Listed are 7 films that contain sodium with their electron affinity and band gap, as calculated with PBEsol in SIESTA 5.4.2. The calculations use structures relaxed with r2SCAN.

| crystal | crystal structure | film | electron affinity (eV) | band gap (eV) |
|---|---|---|---|---|
| NaNiO2(100) | C2/m | 5.0 Å | 6.13 | 0.21 |
| NaSnP(11-20) | P6_3mc | 3.9 Å | 2.75 | 0.84 |
| NaSb(001) | P2_1/c | 11.0 Å | 2.36 | 0.85 |
| NaBiO3(11-20) | R-3 | 5.6 Å | 5.35 | 0.94 |
| Na2HfZnO4(010) | C2/m | 4.7 Å | 2.53 | 1.19 |
| NaS(11-20) | P6_3/mmc | 4.5 Å | 1.72 | 1.82 |
| K2NaAlF6(110) | Fm-3m | 11.5 Å | 1.53 | 5.80 |

The electron affinity and the band gap largely run against each other: a larger electron affinity usually comes with a smaller band gap. Against this tendency, NaBiO3(11-20) has a larger electron affinity than NaSnP(11-20) (5.35 eV against 2.75 eV) and still a larger band gap (0.94 eV against 0.84 eV).